Using PBE in Quantum ESPRESSO, we calculated the band gaps of 8 crystals of space group P3, and the results are collected in the table below. The structures used here come from an earlier relaxation with PBEsol, a different method from the one used for the values. The figure for mean atomic mass is no product of the calculations: the formula fixes it.

```
crystal       mean atomic mass (u)  band gap (eV)
BaLi2MgAsPO8                    29          4.506
GeSn3O8                         46          2.244
Ti3GeO8                         29          3.663
ZrHf4Ta5Si6                    117          0.000
Sc2AlGa3PN5                     36          2.377
Hf3GeO8                         61          4.524
Si3GeO8                         24          4.747
Ta3Nb2CrN6                      72          0.000
```

Those 5 crystals that contain oxygen come out at 3.937 eV for the mean band gap, and the remaining crystals at 0.792 eV. A larger band gap tends to go with a lower mean atomic mass in this table. One pair that breaks the pattern is Hf3GeO8 and Ti3GeO8. Although Hf3GeO8 has a larger band gap (4.524 eV, compared with 3.663 eV for Ti3GeO8), its mean atomic mass is higher (61 u, compared with 29 u).